### Computed distance to the site's neighbours, change in volume per atom and substitution energy of selected point defects in crystals that contain silicon

The distance to the site's neighbours, change in volume per atom and substitution energy given here for 14 point defects in crystals that contain silicon are calculated values (SevenNet-l3i5, SevenNet 0.13.0).

```
crystal,crystal structure,defect,mean distance to neighbours (Å),change in volume (%),substitution energy (eV)
Si5GeN8,Pm,"O-doped, cell of 28 atoms",1.830,0.1,-0.85
Si2GeN4,I-42d,"Al-doped, cell of 28 atoms",1.869,1.6,0.66
Si4SnC5,P3m1,"In-doped, cell of 40 atoms",2.154,-0.1,0.37
MgSiN2,R-3m,"Zn-doped, cell of 28 atoms",2.204,0.4,2.15
NiSi2,fluorite,"Co-doped, cell of 24 atoms",2.319,-0.9,-0.51
SiGe2Sn3N8,Imm2,"Bi-doped, cell of 28 atoms",2.335,4.1,2.66
SiO2,P6_322,"Br-doped, cell of 36 atoms",2.400,2.6,4.75
HfNi2Si2,I4/mmm,"Al-doped, cell of 25 atoms",2.412,1.4,1.22
ThRh2Si2,I4/mmm,"Ga-doped, cell of 25 atoms",2.539,0.8,0.52
Si3Ge2,C2/m,"In-doped, cell of 30 atoms",2.589,1.8,0.75
TiSi,Pnma,"Sn-doped, cell of 32 atoms",2.697,2.3,1.95
W2MoSi6,C2/m,"Bi-doped, cell of 45 atoms",2.749,2.3,4.03
ZrHfSi2,Amm2,"Ge-doped, cell of 24 atoms",2.758,0.7,0.33
Cu2HgSiTe4,I-42m,"Br-doped, cell of 32 atoms",3.018,1.1,-0.01
```

With some exceptions, the crystals with a larger change in volume per atom are also those with a higher substitution energy. Compared with Zn-doped MgSiN2, Al-doped Si2GeN4 has a larger change in volume per atom (1.6 % against 0.4 %) and nevertheless a lower substitution energy (0.66 eV against 2.15 eV). The same deviation occurs for Br-doped Cu2HgSiTe4 relative to In-doped Si4SnC5. The larger change in volume per atom belongs to Br-doped Cu2HgSiTe4 (1.1 % vs. -0.1 %), but its substitution energy is lower (-0.01 eV vs. 0.37 eV). The pure elements serve as the reference for exchanged atoms, and all defects are neutral.